Listed below are 6 crystals of three elements, each with its maximum atomic spin moment and minimum direct gap as calculated with vdW-DF-C09 in SIESTA 5.4.2. All structures had first been relaxed with PBEsol.

| crystal | structure | max. spin moment of an atom (μB) | minimum direct gap (eV) |
|---|---|---|---|
| TiNiO3 | R3c | 1.331 | 0.97 |
| TiMnO3 | R3c | 4.099 | 0.88 |
| BiFeO3 | R3c | 3.642 | 0.82 |
| RbMnSb | P4/nmm | 4.035 | 0.74 |
| CsMnSb | P4/nmm | 4.050 | 0.71 |
| KFeSe2 | C2/c | 2.684 | 0.53 |

In this table the maximum atomic spin moment and the minimum direct gap show no clear relation. Splitting the table, the 3 crystals that contain oxygen average 0.89 eV in minimum direct gap, and the rest 0.66 eV.